### Computed densities of states near the Fermi level across crystals of three elements

For 8 crystals of three elements, the densities of states near the Fermi level were calculated in VASP at the TPSS level and are listed below. Prior to the calculations, each structure was relaxed with PBE. No calculation is behind the mean atomic mass. It is fixed by the formula.

```
crystal          DOS within 0.2 eV of the Fermi level (states/eV per atom)  mean atomic mass (u)
InPt6P (P4/mmm)                                                       0.72                164.53
TiVSi4 (Amm2)                                                         0.51                 35.19
NbCr2Si6 (C222)                                                       0.45                 40.60
Ta2NbSi6 (C222)                                                       0.37                 69.26
Ta4NbC5 (R-3m)                                                        0.35                 87.68
CsBaSb4 (Pm)                                                          0.29                126.21
Ni3IrSi4 (Pm)                                                         0.27                 60.08
ZnPbTe2 (R-3m)                                                        0.14                131.94
```

At the top of the density of states near the Fermi level range sits InPt6P with 0.72 states/eV per atom. At the bottom is ZnPbTe2 with 0.14 states/eV per atom. No clear relation between density of states near the Fermi level and mean atomic mass shows up in this table.